The following table reports calculated elastic constant C12 and c-axis phonon-limited resistivity at 300 K for 13 crystals that contain tantalum, obtained with PBEsol in the unnamed code.

```
crystal     structure  C12 (GPa)  c-axis phonon-limited resistivity at 300 K (μΩ cm)
TaAlCuAg         P4mm      94.16                                               14.67
Ti3TaAl2N2       P3m1     104.37                                               64.49
Ta2Al3Ir     P6_3/mmc     112.67                                               31.45
TaWMoP3            R3     134.86                                                9.91
TaRuGe         P4/nmm     140.99                                               37.86
TaAlCoIr         P4mm     147.21                                               12.24
TaAlCoPt         P4mm     147.93                                               14.07
Hf2TaC2N         P3m1     149.05                                               30.86
Ta3VC2           P3m1     153.55                                               24.59
Ta3MoC2          P3m1     163.37                                               15.17
TaMoAsC          P3m1     175.66                                               42.65
TaVW2          P4/mmm     221.58                                                6.52
Ta2CuIr        I4/mmm     237.93                                               22.52
```

With an elastic constant C12 of 237.93 GPa, Ta2CuIr stands at the upper end of the range, while TaAlCuAg, at 94.16 GPa, marks the lower end. No systematic correlation between the c-axis phonon-limited resistivity at 300 K and the elastic constant C12 is apparent in these data.